The following table gives calculated values for 15 crystals that contain cadmium: the band gaps, obtained with PBE+U in GPAW. The structures used here come from an earlier relaxation with PBE. The mean atomic mass is not a result of the calculations. It follows directly from the chemical formula.

| crystal | structure | band gap (eV) | mean atomic mass (u) |
|---|---|---|---|
| CdCo2Sb2P6O24 | R-3 | 1.26 | 29.8 |
| CdCuW2O8 | P2 | 1.34 | 56.0 |
| ZnCd3O4 | Pm-3m | 0.00 | 58.3 |
| Cd3HgO4 | Pm-3m | 0.00 | 75.2 |
| ZnCd2SnO4 | Pmm2 | 0.83 | 59.1 |
| CdFe2Sb2P6O24 | R-3 | 2.49 | 29.6 |
| CdFeCoSb2P6O24 | R3 | 1.29 | 29.7 |
| MgCd5O6 | Cm | 0.15 | 56.9 |
| Cd2As2O7 | C2/m | 1.50 | 44.2 |
| MgCd2SnO4 | Pmm2 | 0.90 | 54.0 |
| ZnCdO2 | P-6m2 | 0.00 | 52.4 |
| TiMnCd2O6 | P4/mmm | 0.00 | 42.4 |
| Be3CdO4 | Amm2 | 2.29 | 25.4 |
| MnCd3O4 | P4/mmm | 0.00 | 57.0 |
| CaCdFe4O8 | R3m | 1.09 | 36.0 |

On the whole, the band gap and the mean atomic mass move in opposite directions: where the band gap is larger, the mean atomic mass is mostly lower. An exception can be seen in CdCuW2O8 and TiMnCd2O6. With a band gap of 1.34 eV against 0.00 eV, CdCuW2O8 has the larger band gap, and still its mean atomic mass is higher: 56.0 u against 42.4 u for TiMnCd2O6. A mean band gap of 1.68 eV is found for the 3 crystals that contain phosphorus, against 0.68 eV for the remaining ones.